**Degree of spin polarisation near the Fermi level, maximum atomic spin moment and density of states near the Fermi level of crystals of space group Cmmm**

This table gives 10 crystals of space group Cmmm with their degree of spin polarisation near the Fermi level, maximum atomic spin moment and density of states near the Fermi level, calculated in VASP with r2SCAN. The input structures are PBEsol relaxed structures.

```
crystal    degree of spin polarisation (%)  max. spin moment of an atom (μB)  DOS within 0.2 eV of the Fermi level (states/eV per atom)
CrCoBr4                             100.00                             3.292                                                        0.7
VCrO4                               100.00                             2.502                                                        0.3
Fe5Co3Ni2                            71.87                             2.847                                                        0.9
BaCo3O4                              70.90                             1.700                                                        0.6
MnCo2Ni5                             63.91                             3.407                                                        0.8
Fe7Ni                                60.50                             2.716                                                        0.7
MnCo2Pd5                             58.63                             3.944                                                        0.8
Mn2AlB2                              54.66                             0.519                                                        0.3
Mn4AlInB4                            26.37                             1.709                                                        0.6
FeIr2Sn3                              5.73                             2.401                                                        0.5
```

Density of states near the Fermi level tends to be higher where maximum atomic spin moment is larger. VCrO4 and BaCo3O4 go against this: VCrO4 has the larger maximum atomic spin moment (2.502 μB against 1.700 μB) but the lower density of states near the Fermi level (0.3 states/eV per atom against 0.6 states/eV per atom). Crystals that contain cobalt (5 of them) average 0.8 states/eV per atom in density of states near the Fermi level. The others average 0.5 states/eV per atom.